Using VASP with HSE06, I obtained minimum direct gaps for 8 crystals that contain sulfur. These are listed in the table. The crystal structures were relaxed beforehand with PBEsol. I did not calculate the mean atomic mass. It is taken from the formula of each crystal.

<table>
<tr><th>crystal</th><th>mean atomic mass (u)</th><th>minimum direct gap (eV)</th></tr>
<tr><td>Pb3Se2S (Immm)</td><td>135</td><td>0.721</td></tr>
<tr><td>Pb3SeS2 (P2/m)</td><td>127</td><td>0.653</td></tr>
<tr><td>Ag2S (Cmcm)</td><td>83</td><td>2.165</td></tr>
<tr><td>CdSn4S5 (I4)</td><td>75</td><td>0.512</td></tr>
<tr><td>PdS (P4_2/mmc)</td><td>69</td><td>1.136</td></tr>
<tr><td>HfTiS4 (Pc)</td><td>59</td><td>1.496</td></tr>
<tr><td>SiSnS4 (C2)</td><td>46</td><td>2.748</td></tr>
<tr><td>MgS (P6_3mc)</td><td>28</td><td>4.569</td></tr>
</table>

I find the largest minimum direct gap for MgS (4.569 eV) and the smallest for CdSn4S5 (0.512 eV). Sorting by minimum direct gap shows a tendency: the crystals with a larger minimum direct gap mostly have a lower mean atomic mass. Pb3Se2S and CdSn4S5 are an exception. Pb3Se2S has the larger minimum direct gap (0.721 eV against 0.512 eV). Yet its mean atomic mass is higher, at 135 u against 75 u. I also find the tendency broken by Ag2S and PdS. The minimum direct gap of Ag2S is larger, 2.165 eV compared with 1.136 eV, but its mean atomic mass of 83 u is higher than the 69 u of PdS.